# Crystals of space group P-6m2, calculated density of states near the Fermi level and volume per atom

This entry records density of states near the Fermi level and volume per atom for 12 crystals of space group P-6m2. None of the values are measured: each comes from an LDA calculation in Quantum ESPRESSO.

```
crystal,DOS within 0.2 eV of the Fermi level (states/eV per atom),volume per atom (Å³)
Pd9Re,1.8,14.2
Al6CoPt,0.3,14.4
Al6CuRu,0.4,14.8
VW2N3,0.5,9.4
Nb4VN5,0.1,10.1
ZrTiSi2,0.2,17.1
CuRu3,0.7,12.8
Al6CoCu,0.4,14.0
Pt9Re,1.5,14.7
HfMoN2,0.6,10.3
Cu2IBr3,0.9,25.2
SrAlGe,0.4,23.8
```

Of the crystals listed, Cu2IBr3 has the largest volume per atom, at 25.2 Å³, whilst VW2N3 has the smallest, at 9.4 Å³. As far as this table goes, knowing the volume per atom of a crystal tells one little about its density of states near the Fermi level. Nearly matching volume per atom values, 14.8 Å³ for Al6CuRu and 14.7 Å³ for Pt9Re, sit alongside a clear difference in density of states near the Fermi level, 0.4 states/eV per atom against 1.5 states/eV per atom. The 3 crystals that contain nitrogen have a mean volume per atom of 9.9 Å³, against 16.8 Å³ for the others.